## Shear modulus, elastic constant C33, elastic constant C12 and mean nearest-neighbour distance of crystals that contain calcium

The table below lists the shear modulus, elastic constant C33, elastic constant C12 and mean nearest-neighbour distance of 11 crystals that contain calcium, all calculated with SevenNet-0 in SevenNet 0.13.0.

```
crystal,shear modulus (GPa),C33 (GPa),C12 (GPa),mean nearest-neighbour distance (Å)
Ca2TiSnO6 (P4/mmm),89.9,309.07,121,2.13
CaZn2O3 (I4/mmm),51.6,242.83,82,2.12
Ca2VNiO6 (P4/mmm),66.2,179.51,87,2.02
CaZrO2F2 (R3m),55.1,167.16,105,2.19
SrCaCr2O4 (I4/mmm),50.4,124.82,82,2.18
CaTiBePb2 (P4/nmm),12.6,94.30,54,2.76
Ca2Eu2As2O (I4/mmm),22.7,83.09,34,2.65
CaNi4Si2Pb (P-6m2),28.4,80.70,90,2.48
Ca2Al3As3 (P4mm),6.8,72.01,45,2.78
Ca2LaSiP (P4mm),7.9,48.69,16,2.89
SrCa6Ge (P4/mmm),5.3,29.94,17,3.53
```

Of all the crystals here, Ca2TiSnO6 has the highest elastic constant C33 (309.07 GPa), while SrCa6Ge has the lowest (29.94 GPa). Crystals with a higher shear modulus tend to have a higher elastic constant C33 as well.

You can see an exception in CaNi4Si2Pb and CaTiBePb2: CaNi4Si2Pb has the higher shear modulus of the two, 28.4 GPa compared with 12.6 GPa, and still its elastic constant C33 (80.70 GPa) is lower than that of CaTiBePb2 (94.30 GPa). The 6 crystals that contain oxygen have a mean elastic constant C33 of 184.41 GPa, while the others average 65.13 GPa.

The calculations cannot tell us whether each of these crystals can be made, and a few of them exist only on paper.